On the band gaps of crystals that contain selenium

This table collects calculated values of band gaps for 8 crystals that contain selenium. The calculations used SCAN as implemented in GPAW 26.7.0. Before these calculations, the structures were relaxed with PBE. No calculation enters the mean atomic mass. It is derived from the formula of each crystal.

| crystal | mean atomic mass (u) | band gap (eV) |
|---|---|---|
| CdSe (rock salt) | 96 | 0.0 |
| Hg2TeSe (P3m1) | 152 | 0.0 |
| Cd3HgSe2S2 (P3m1) | 95 | 0.3 |
| In2CdSe4 (spinel) | 94 | 0.4 |
| ZnCd3Se4 (P-43m) | 90 | 1.0 |
| ZnCd3Se2S2 (P3m1) | 78 | 1.1 |
| Na2Li2SeS3 (P3m1) | 29 | 1.2 |
| Mg3HgSeS3 (P3m1) | 56 | 1.5 |

The 4 crystals that contain sulfur have a mean band gap of 1.0 eV. The others average 0.3 eV. The band gap mostly falls as the mean atomic mass rises. One exception is Mg3HgSeS3. Its mean atomic mass of 56 u exceeds the 29 u of Na2Li2SeS3, but its band gap (1.5 eV) is larger than that of Na2Li2SeS3 (1.2 eV).